### Crystals that contain vanadium: calculated longitudinal speed of sound, Young's modulus and volume per atom

The table below gives longitudinal speed of sound, Young's modulus and volume per atom for 13 crystals that contain vanadium. All values were obtained from PET-OMAD-S calculations carried out in UPET 0.3.1. It should be kept in mind that these calculations do not establish whether every crystal listed can be made. Some exist only on paper.

```
crystal	structure	longitudinal speed of sound (km/s)	Young's modulus (GPa)	volume per atom (Å³)
TaVSe5	P-1	3.87	91.49	20.803
VPt2	Immm	4.91	303.80	14.151
LuVO4	I4_1/amd	5.32	127.32	12.881
Ti2VPd3Ge3	Amm2	5.40	167.41	14.945
YVAl6	Cmmm	6.87	154.14	16.653
VWSi2C4	P3m1	7.12	204.24	11.130
TaVN2	Pmm2	7.26	522.51	9.579
K2TaVO6	Fm-3m	7.75	296.74	11.677
V2SiC	P4/mmm	8.06	260.45	11.444
VMoC2	R-3m	8.24	389.90	9.464
NbVC2	P4/mmm	8.35	393.43	10.010
Ti2VC3	P-3m1	9.34	400.59	9.456
TiVB2	C2/m	9.45	434.89	9.570
```

Crystals with a larger volume per atom tend to have a lower Young's modulus, although the trend is not strict. VPt2 runs against this trend. Its volume per atom is larger than that of VWSi2C4 (14.151 Å³ against 11.130 Å³), yet its Young's modulus is higher (303.80 GPa against 204.24 GPa). The same kind of deviation appears for Ti2VPd3Ge3 relative to LuVO4, since Ti2VPd3Ge3 combines a larger volume per atom (14.945 Å³, compared with 12.881 Å³) with a higher Young's modulus (167.41 GPa, compared with 127.32 GPa). The values of the Young's modulus span a range between TaVSe5, at 91.49 GPa, and TaVN2, at 522.51 GPa.